### Band gap, ionisation energy and electron affinity of films that contain aluminium

This table lists 8 films that contain aluminium with their band gap, ionisation energy and electron affinity. All values were calculated with PBE+D3 in VASP 6.6.1. These calculations start from structures that had already been relaxed with PBEsol.

```
crystal         crystal structure    film  band gap (eV)  ionisation energy (eV)  electron affinity (eV)
Al3As2P(100)                I-4m2   7.9 Å          1.139                     5.4                    4.31
AlBP2(11-20)                  R3m   5.3 Å          0.632                     4.6                    3.94
Al2O3(100)                   C2/m  11.5 Å          4.360                     6.9                    2.56
GaAlAs2(11-20)                R3m  12.1 Å          0.929                     5.1                    4.19
AlGaInSb3(100)               Imm2  11.1 Å          0.486                     4.5                    4.06
GaAlN2(11-20)                P3m1   9.4 Å          2.331                     5.8                    3.47
AlN(10-10)               wurtzite  10.8 Å          2.644                     5.7                    3.01
Al4GaAs5(100)                 I-4  18.0 Å          0.657                     5.0                    4.29
```

Sorting by ionisation energy brings out a trend: the band gap is mostly larger where the ionisation energy is higher, even if not in every case. Against this tendency, GaAlN2(11-20) has a higher ionisation energy than AlN(10-10) (5.8 eV against 5.7 eV) but a smaller band gap (2.331 eV against 2.644 eV).